For 12 point defects in crystals that contain lanthanum we calculated the maximum gap near the Fermi level, distance to the site's neighbours and maximum atomic spin moment with r2SCAN in the unnamed plane-wave code, and the table collects those values.

```
crystal,crystal structure,defect,max. gap near the Fermi level (eV),mean distance to neighbours (Å),max. spin moment of an atom (μB)
Ba2LaTaO6,R-3,"Ti-doped, cell of 40 atoms",3.671,1.98,0.14
LaNbO4,I4_1/a,"Ge-doped, cell of 48 atoms",4.489,1.78,0.15
LaYAl2O6,R32,"Pb-doped, cell of 40 atoms",2.237,2.22,0.15
LaVO4,I4_1/amd,"Ti-doped, cell of 36 atoms",3.339,1.81,0.16
La2MgGeO6,R-3,"Sb-doped, cell of 70 atoms",3.851,2.07,0.22
LaAlO3,R-3c,7.14% Pb,2.798,2.19,0.22
LaGaS2O,Pbcm,"P-doped, cell of 40 atoms",1.663,2.26,0.33
CaLa2S4,I-42d,"P-doped, cell of 28 atoms",0.977,3.12,0.45
RbLaS2,R-3m,"As-doped, cell of 28 atoms",1.575,3.06,0.51
La2MgHfO6,P2_1/c,4.17% N,3.036,2.33,0.69
Ba2LaRuO6,R-3,"S-doped, cell of 30 atoms",0.885,2.35,1.81
BaLa2PdO5,P4/mbm,"Fe-doped, cell of 36 atoms",1.357,1.96,3.44
```

Among these crystals, Fe-doped BaLa2PdO5 has the largest maximum atomic spin moment, 3.44 μB, while Ti-doped Ba2LaTaO6 has the smallest, 0.14 μB. A crystal with a larger maximum gap near the Fermi level here usually has a smaller maximum atomic spin moment, though it isn't a strict rule. Against the trend, Sb-doped La2MgGeO6 has a larger maximum gap near the Fermi level than Pb-doped LaYAl2O6, 3.851 eV against 2.237 eV, and a maximum atomic spin moment that is larger, 0.22 μB against 0.15 μB. The 3 crystals that contain barium have a mean maximum atomic spin moment of 1.80 μB, and the rest have one of 0.32 μB.